The mean nearest-neighbour distance, formation energy and net spin moment per atom of 14 crystals that contain cobalt fill the table below. None of these numbers is measured. The unnamed code computes them all with r2SCAN.

\begin{tabular}{lrrr}
\hline
crystal & mean nearest-neighbour distance (Å) & formation energy (eV/atom) & net moment per atom (μB) \\
\hline
BaCoF6 (R-3m) & 1.97 & -2.81 & 0.62 \\
CaCoF6 (R-3m) & 1.93 & -2.68 & 0.62 \\
In2CoF4 (I4/mmm) & 2.26 & -1.89 & 0.43 \\
Co2NiO4 (spinel) & 1.91 & -1.25 & 0.29 \\
Al2CoPd6 (Cm) & 2.57 & -0.49 & 0.26 \\
Hf3VCo4 (Im-3m) & 2.69 & -0.33 & 0.65 \\
Ga2CoNi (P4/mmm) & 2.48 & -0.27 & 0.15 \\
Fe2Co3Pt3 (Fmmm) & 2.62 & -0.22 & 1.66 \\
V2Co4Si3Ge (Amm2) & 2.31 & -0.18 & 0.54 \\
MnCo2Sn (Heusler) & 2.58 & -0.15 & 1.30 \\
MnFe2CoNi12 (R-3m) & 2.47 & -0.12 & 1.28 \\
MnCoNi4Pt2Mo8 (I4/mmm) & 2.61 & -0.03 & 0.11 \\
CoPd8 (I4/mmm) & 2.70 & -0.03 & 0.57 \\
CoNi (CsCl type) & 2.42 & 0.12 & 1.34 \\
\hline
\end{tabular}

Fe2Co3Pt3 has the largest net spin moment per atom in the table, 1.66 μB, while MnCoNi4Pt2Mo8 has the smallest, 0.11 μB. We find no obvious pattern linking the formation energy to the net spin moment per atom across the table.